## Table of longitudinal speed of sound, elastic constant C12 and band gap, crystals that contain oxygen

The table lists longitudinal speed of sound, elastic constant C12 and band gap for 9 crystals that contain oxygen. All values were calculated with PBE in the unnamed code.

```json
[
  {"crystal": "GaPb2SbO6", "structure": "P4/mmm", "longitudinal speed of sound (km/s)": 5.19, "C12 (GPa)": 94, "band gap (eV)": 0.50},
  {"crystal": "AlSbO3", "structure": "cubic perovskite", "longitudinal speed of sound (km/s)": 7.41, "C12 (GPa)": 125, "band gap (eV)": 1.17},
  {"crystal": "KSn2BiO6", "structure": "Fm-3m", "longitudinal speed of sound (km/s)": 5.98, "C12 (GPa)": 84, "band gap (eV)": 1.17},
  {"crystal": "AlGaCu2O4", "structure": "P-3m1", "longitudinal speed of sound (km/s)": 6.72, "C12 (GPa)": 78, "band gap (eV)": 1.21},
  {"crystal": "CaSn2PbO6", "structure": "P4/mmm", "longitudinal speed of sound (km/s)": 6.01, "C12 (GPa)": 84, "band gap (eV)": 1.25},
  {"crystal": "TiSnPb2O6", "structure": "P4mm", "longitudinal speed of sound (km/s)": 4.02, "C12 (GPa)": 65, "band gap (eV)": 2.07},
  {"crystal": "Mg2SiSnO6", "structure": "R3", "longitudinal speed of sound (km/s)": 7.62, "C12 (GPa)": 127, "band gap (eV)": 3.42},
  {"crystal": "MgGeO3", "structure": "R-3", "longitudinal speed of sound (km/s)": 7.75, "C12 (GPa)": 128, "band gap (eV)": 3.66},
  {"crystal": "ScBO3", "structure": "R-3c", "longitudinal speed of sound (km/s)": 8.87, "C12 (GPa)": 123, "band gap (eV)": 4.17}
]
```

Sorted by band gap, the crystals show a mostly rising longitudinal speed of sound. A crystal with a larger band gap usually has a higher longitudinal speed of sound. TiSnPb2O6 and AlSbO3 break the trend. The band gap is larger for TiSnPb2O6 (2.07 eV) than for AlSbO3 (1.17 eV). The longitudinal speed of sound is lower for TiSnPb2O6 (4.02 km/s) than for AlSbO3 (7.41 km/s). ScBO3 has the largest band gap in the table, 4.17 eV. The smallest band gap belongs to GaPb2SbO6, with 0.50 eV.